### Computed density and mean nearest-neighbour distance of crystals with the spinel structure

The table lists the density and mean nearest-neighbour distance of 12 crystals with the spinel structure, calculated with MACE-MPA-0 in MACE. The mean atomic mass is not a result of the calculations but follows from the formula.

| crystal | density (g/cm³) | mean atomic mass (u) | mean nearest-neighbour distance (Å) |
|---|---|---|---|
| MgSc2O4 | 3.5 | 25.46 | 2.0687 |
| ZnCr2S4 | 3.9 | 42.52 | 2.3758 |
| MnAl2O4 | 4.0 | 24.70 | 1.9602 |
| Cr2CuS4 | 4.1 | 42.25 | 2.3157 |
| ZnAl2O4 | 4.5 | 26.19 | 1.9395 |
| ZnCo2S4 | 4.6 | 44.50 | 2.2814 |
| Si2GeN4 | 4.9 | 26.40 | 1.8844 |
| ZnCr2O4 | 5.1 | 33.34 | 2.0075 |
| Cr2HgS4 | 5.2 | 61.83 | 2.4426 |
| ZnCr2Se4 | 5.4 | 69.32 | 2.5037 |
| In2HgS4 | 5.5 | 79.78 | 2.6070 |
| Mn2ZnTe4 | 5.8 | 97.95 | 2.7268 |

Si2GeN4 shows the smallest mean nearest-neighbour distance, 1.8844 Å, and Mn2ZnTe4 the largest, 2.7268 Å. Crystals with a larger mean nearest-neighbour distance mostly have a higher mean atomic mass as well.

Compare MgSc2O4 with Si2GeN4: MgSc2O4 has the larger mean nearest-neighbour distance (2.0687 Å versus 1.8844 Å) but the lower mean atomic mass (25.46 u versus 26.40 u). The series ZnCr2O4 2.0075 Å, ZnCr2S4 2.3758 Å, ZnCr2Se4 2.5037 Å replaces one element by the next heavier member of its group, and the mean nearest-neighbour distance increases each time.